Calculated formation energy, volume per atom and density of crystals of space group Amm2

The table lists the formation energy, volume per atom and density of 16 crystals of space group Amm2, calculated with PBEsol in the unnamed plane-wave code.

| crystal | formation energy (eV/atom) | volume per atom (Å³) | density (g/cm³) |
|---|---|---|---|
| GdY3Cu2O8 | -2.753 | 12.17 | 6.616 |
| WSiO5 | -2.126 | 11.40 | 6.074 |
| Ga4SiSnO10 | -1.976 | 10.99 | 5.531 |
| MgCuO2 | -1.605 | 10.76 | 4.624 |
| ZnCd5O6 | -1.069 | 14.52 | 6.897 |
| Nb6B3C | -0.609 | 12.19 | 8.197 |
| CaGeSnPb5O2 | -0.541 | 23.98 | 8.998 |
| ThLa2Cd3Ir3 | -0.520 | 22.10 | 11.887 |
| Ti3VMn4B4 | -0.509 | 9.88 | 6.409 |
| Al2Ga2As3P | -0.396 | 22.11 | 4.216 |
| Y3Mg3AgAu2 | -0.342 | 21.96 | 7.068 |
| Al2In2SbP3 | -0.253 | 24.81 | 4.169 |
| Mg6CuSb | -0.024 | 21.00 | 3.274 |
| Mg14GaMo | 0.095 | 20.69 | 2.538 |
| Au2GeSbP | 0.184 | 22.04 | 9.333 |
| Si5Pb3 | 0.363 | 26.45 | 5.979 |

With 11.887 g/cm³, ThLa2Cd3Ir3 has the highest density in the table, while Mg14GaMo has the lowest, 2.538 g/cm³. Comparing the density with the formation energy for these crystals gives no clear relation. Not all of these crystals are necessarily possible to make, and this is not shown by calculations of this kind. Some exist only on paper.